**Table of effective hole mass, effective electron mass and minimum direct gap for crystals of four elements**

Below are 18 crystals of four elements with their effective hole mass, effective electron mass and minimum direct gap. Each value was calculated in VASP with r2SCAN+rVV10. Structure relaxation was done with PBE prior to the calculations listed here.

| crystal | hole mass (mₑ) | electron mass (mₑ) | minimum direct gap (eV) |
|---|---|---|---|
| LuYAl2O6 (P4/mmm) | 0.757 | 0.47 | 3.690 |
| AlGa3InN5 (R3m) | 0.578 | 0.15 | 1.113 |
| SnPb4SeS4 (I4mm) | 0.202 | 0.24 | 0.492 |
| KSn2BiO6 (Amm2) | 1.614 | 0.31 | 2.343 |
| AlGa2P2N (Imm2) | 0.256 | 0.14 | 0.673 |
| YAlGa2N4 (Pm) | 2.774 | 0.22 | 2.364 |
| AlGaInP3 (P3m1) | 0.274 | 0.13 | 1.360 |
| KNa2SbBr6 (P4/m) | 0.444 | 0.19 | 1.007 |
| NaMn2InSe4 (I-42m) | 1.990 | 0.35 | 2.052 |
| KNa2SbCl6 (P4/m) | 0.480 | 0.25 | 1.403 |
| SrCd4PbO6 (Cmmm) | 0.784 | 0.26 | 1.653 |
| LuScAl2O6 (P4/mmm) | 0.709 | 0.74 | 2.463 |
| SrLuCuS3 (Cmcm) | 0.678 | 0.58 | 1.742 |
| LaYAl2O6 (P4/mmm) | 0.838 | 0.52 | 3.746 |
| LuAlGa2S6 (R3) | 1.180 | 0.41 | 1.594 |
| Mg2GeSnO6 (R3) | 1.897 | 0.32 | 3.752 |
| NaLuTi2O6 (Amm2) | 1.504 | 1.87 | 3.330 |
| AlGa3InP5 (R3m) | 0.296 | 0.16 | 1.496 |

Among these crystals, the effective hole mass of YAlGa2N4 is largest, at 2.774 mₑ. The effective hole mass of SnPb4SeS4 is smallest, at 0.202 mₑ. Crystals with a larger minimum direct gap mostly have a larger effective hole mass as well. There are exceptions.

One exception is LuYAl2O6. It has a larger minimum direct gap than NaMn2InSe4 (3.690 eV against 2.052 eV), but its effective hole mass is smaller (0.757 mₑ against 1.990 mₑ). Compare LuYAl2O6 (minimum direct gap 3.690 eV, effective hole mass 0.757 mₑ) with Mg2GeSnO6 (minimum direct gap 3.752 eV, effective hole mass 1.897 mₑ). The minimum direct gap is close, the effective hole mass is clearly different. These calculations do not show whether all of these crystals can be made. Some exist only on paper.